Calculated outward shift of the neighbours, maximum shift of a host atom and defect formation energy across point defects in crystals that contain tin

Calculations with PET-OMat-S in UPET supplied the outward shift of the neighbours, maximum shift of a host atom and defect formation energy shown here for 17 point defects in crystals that contain tin.

```
crystal,crystal structure,defect,mean outward shift of neighbours (Å),max. shift of a host atom (Å),defect formation energy (eV)
Sr2SnS4,Ama2,"Sn vacancy, cell of 27 atoms",-0.6,2.7,3.313
Si7SnC8,Cm,"Si vacancy (site 2 of 7), cell of 31 atoms",0.5,0.8,6.992
Ge7Sn,P3m1,"Sn vacancy, cell of 31 atoms",-0.4,0.5,1.874
MgCdSn2O6,R3,"Sn vacancy (site 2 of 2), cell of 39 atoms",0.3,0.5,10.035
Si2Ge3Sn,P3m1,"Si vacancy (site 2 of 2), cell of 23 atoms",-0.2,0.4,2.118
Si2Ge5Sn,R3m,"Ge vacancy (site 4 of 5), cell of 31 atoms",-0.2,0.4,2.529
Li7Sn2,Cmmm,"Sn-on-Li antisite (site 1 of 6), cell of 36 atoms",0.1,0.3,2.550
SnGeSiC,R3m,"Sn-on-Si antisite, cell of 28 atoms",0.2,0.2,1.255
Si2Ge3SnN8,Imm2,"Ge vacancy (6-fold site), cell of 27 atoms",0.1,0.2,7.013
Si13Sn,R3m,"Sn-on-Si antisite (site 4 of 13), cell of 42 atoms",0.2,0.2,0.553
GeSnO4,Cmmm,"Ge-on-Sn antisite, cell of 24 atoms",-0.1,0.1,0.201
SnO2,P4_2/mnm,"O vacancy, cell of 23 atoms",-0.1,0.1,1.491
Ca3Zr3Sn2C2,P-4m2,"Sn-on-Zr antisite (site 2 of 2), cell of 30 atoms",0.0,0.1,1.840
SnPbTe2,R-3m,"Te-on-Pb antisite, cell of 28 atoms",0.0,0.1,1.512
Ti4AlMo2Sn,R-3m,"Al-on-Sn antisite, cell of 32 atoms",-0.1,0.1,-0.254
Li2AgSn,Heusler,"Ag-on-Sn antisite, cell of 32 atoms",-0.1,0.1,0.262
SiGe2Sn,R3m,"Ge-on-Si antisite (site 2 of 2), cell of 32 atoms",0.0,0.0,-0.167
```

Crystals with a larger maximum shift of a host atom mostly have a higher defect formation energy as well, though not without exceptions. For the Sn vacancy in Ge7Sn (maximum shift of a host atom 0.5 Å, defect formation energy 1.874 eV) and the Ge vacancy in Si2Ge3SnN8 (maximum shift of a host atom 0.2 Å, defect formation energy 7.013 eV), the tendency fails: the larger maximum shift of a host atom belongs to the Sn vacancy in Ge7Sn, yet its defect formation energy is lower.